This table holds calculated maximum gap near the Fermi level and substitution energy for 7 point defects in crystals that contain oxygen. The method was PBE, and the program was CP2K.

```json
[
  {"crystal": "Zr3HfO8", "crystal structure": "Amm2", "defect": "Sn-doped, cell of 24 atoms", "max. gap near the Fermi level (eV)": 3.96, "substitution energy (eV)": 6.177},
  {"crystal": "MgSiO3", "crystal structure": "Imm2", "defect": "Ge-doped, cell of 30 atoms", "max. gap near the Fermi level (eV)": 3.88, "substitution energy (eV)": 3.220},
  {"crystal": "La2O3", "crystal structure": "P-3m1", "defect": "Zr-doped, cell of 30 atoms", "max. gap near the Fermi level (eV)": 3.62, "substitution energy (eV)": 2.018},
  {"crystal": "ZrHfO4", "crystal structure": "P-4m2", "defect": "Si-doped, cell of 24 atoms", "max. gap near the Fermi level (eV)": 3.81, "substitution energy (eV)": 3.079},
  {"crystal": "Na3BrO", "crystal structure": "Pm-3m", "defect": "Te-doped, cell of 40 atoms", "max. gap near the Fermi level (eV)": 1.79, "substitution energy (eV)": 2.409},
  {"crystal": "LiNbO3", "crystal structure": "R3c", "defect": "Pb-doped, cell of 40 atoms", "max. gap near the Fermi level (eV)": 1.97, "substitution energy (eV)": 4.345},
  {"crystal": "In2CdO4", "crystal structure": "spinel", "defect": "Si-doped, cell of 28 atoms", "max. gap near the Fermi level (eV)": 0.70, "substitution energy (eV)": -2.073}
]
```

Where the substitution energy is higher, the maximum gap near the Fermi level is mostly larger too. An exception is Pb-doped LiNbO3. Its substitution energy, 4.345 eV, is higher than that of Si-doped ZrHfO4, 3.079 eV, but its maximum gap near the Fermi level, 1.97 eV, is smaller than the 3.81 eV of Si-doped ZrHfO4.